For 8 crystals that contain gallium, the table gives the effective electron mass and minimum direct gap as obtained from PBEsol+D3 calculations carried out with GPAW. Before these calculations, the structures were relaxed with a different method, PBE. The mean atomic mass is simply obtained from the formula, whereas the other values come from the calculations.

<table>
<tr><th>crystal</th><th>structure</th><th>mean atomic mass (u)</th><th>electron mass (mₑ)</th><th>minimum direct gap (eV)</th></tr>
<tr><td>Mg2Al3GaO8</td><td>C2/m</td><td>23</td><td>0.33</td><td>3.7</td></tr>
<tr><td>Ga3PO7</td><td>R3m</td><td>32</td><td>0.32</td><td>3.0</td></tr>
<tr><td>GaAlN2</td><td>P3m1</td><td>31</td><td>0.23</td><td>2.6</td></tr>
<tr><td>Zn2Al2GaInO8</td><td>Pm</td><td>36</td><td>0.24</td><td>1.7</td></tr>
<tr><td>Ga2CdSe4</td><td>I-4</td><td>81</td><td>0.13</td><td>1.3</td></tr>
<tr><td>AlGaInN3</td><td>Cm</td><td>42</td><td>0.15</td><td>1.2</td></tr>
<tr><td>AlGa2As2P</td><td>Imm2</td><td>58</td><td>0.07</td><td>0.9</td></tr>
<tr><td>GaAlAs2</td><td>P-4m2</td><td>62</td><td>0.06</td><td>0.8</td></tr>
</table>

If the crystals are compared in pairs, the one with the larger minimum direct gap mostly has the larger effective electron mass too. GaAlN2 and Zn2Al2GaInO8 show that the rule can fail. The minimum direct gap is larger for GaAlN2 (2.6 eV) than for Zn2Al2GaInO8 (1.7 eV), whereas the effective electron mass is smaller for GaAlN2 (0.23 mₑ) than for Zn2Al2GaInO8 (0.24 mₑ). Taking the 3 crystals that contain oxygen as one group and the rest as another, the mean effective electron mass comes to 0.30 mₑ and 0.13 mₑ.